The table covers 6 crystals that contain mercury. Each row gives the density and maximum atomic spin moment as calculated with PBEsol in VASP.

```
crystal      structure  density (g/cm³)  max. spin moment of an atom (μB)
Mn4Hg2SeS5        P3m1             5.15                             4.335
Mn4Hg2TeSe5       P3m1             5.91                             4.346
MnHgTe2           Pmmm             8.38                             4.120
Mn4HgPb          P-6m2            10.66                             3.433
MnHg         CsCl type            12.32                             3.713
HgRu4Pb          P-6m2            13.89                             0.858
```

Mn4Hg2SeS5 sits at the low end with a density of 5.15 g/cm³, and HgRu4Pb at the high end with 13.89 g/cm³. The density and the maximum atomic spin moment tend to move in opposite directions in this table. Mn4Hg2TeSe5 has a higher density than Mn4Hg2SeS5 (5.91 g/cm³ vs. 5.15 g/cm³), yet the maximum atomic spin moment of Mn4Hg2TeSe5 is larger: 4.346 μB vs. 4.335 μB.